### Computed maximum gap near the Fermi level, maximum shift of a host atom, defect formation energy and maximum atomic spin moment of hydrogen interstitials in crystals that contain oxygen

Below are the maximum gap near the Fermi level, maximum shift of a host atom, defect formation energy and maximum atomic spin moment of 8 hydrogen interstitials in crystals that contain oxygen. All values were calculated with r2SCAN using VASP.

```
crystal    crystal structure                            defect  max. gap near the Fermi level (eV)  max. shift of a host atom (Å)  defect formation energy (eV)  max. spin moment of an atom (μB)
Mg6ZnCdO8               P2/m  H interstitial, cell of 33 atoms                                 2.3                            0.4                         2.570                              0.17
Mg2ZnO3                P-3m1  H interstitial, cell of 25 atoms                                 2.7                            0.4                         3.576                              0.18
YVO4                I4_1/amd  H interstitial, cell of 37 atoms                                 2.8                            0.4                         0.796                              0.88
Y2TaNbO8                  C2  H interstitial, cell of 25 atoms                                 3.3                            0.3                         1.692                              0.73
Ta2O5                   C2/c  H interstitial, cell of 29 atoms                                 3.4                            0.2                         1.078                              0.36
YScTa2O8                  P2  H interstitial, cell of 25 atoms                                 3.7                            0.3                         2.067                              0.33
BaTiSi3O9              P-6c2  H interstitial, cell of 29 atoms                                 3.7                            0.3                         1.571                              0.67
SiO2                      C2  H interstitial, cell of 25 atoms                                 4.9                            0.0                         2.267                              0.38
```

Maximum shift of a host atom and maximum gap near the Fermi level tend to move in opposite directions here: a larger maximum gap near the Fermi level mostly comes with a smaller maximum shift of a host atom. One exception is the H interstitial in YScTa2O8: its maximum gap near the Fermi level is larger than that of the H interstitial in Ta2O5 (3.7 eV against 3.4 eV), yet its maximum shift of a host atom is larger (0.3 Å against 0.2 Å). Maximum gap near the Fermi level ranges from 2.3 eV for the H interstitial in Mg6ZnCdO8 to 4.9 eV for the H interstitial in SiO2. Neutral defects are assumed throughout, and the energies are for exchange of atoms with the pure elements.